Below are the density and band gap of 7 crystals of space group C2/m that contain silver. Each value was computed with PBE in CP2K.

```
crystal     density (g/cm³)  band gap (eV)
Hf4Al6AgAu             9.31            0.0
AlAg                   6.59            0.0
Ag2SnPbS4              6.46            0.0
In3Ag5O4               6.36            0.0
Ag2GePbS4              6.35            0.0
NaCo2AgO4              6.28            0.5
Ag2SiPbS4              5.42            0.2
```

No crystal in the table exceeds the density of Hf4Al6AgAu, which is 9.31 g/cm³, and none falls below that of Ag2SiPbS4, which is 5.42 g/cm³. There is a general tendency for the density to be lower where the band gap is larger.

NaCo2AgO4 and Ag2SiPbS4 run against this tendency. Although the band gap of NaCo2AgO4 is larger, 0.5 eV as against 0.2 eV, its density (6.28 g/cm³) is higher than that of Ag2SiPbS4 (5.42 g/cm³). The 3 crystals that contain lead have a mean density of 6.08 g/cm³. For the others the mean is 7.13 g/cm³. The members of the series Ag2SiPbS4 5.42 g/cm³, Ag2GePbS4 6.35 g/cm³, Ag2SnPbS4 6.46 g/cm³ differ in a single element, taken from successive periods of one group. The density grows from each member to the next.

The band gaps given here were calculated with PBE and are therefore usually smaller than measured ones. Calculations of this kind do not show whether all of these crystals can be made. Some of them exist only on paper.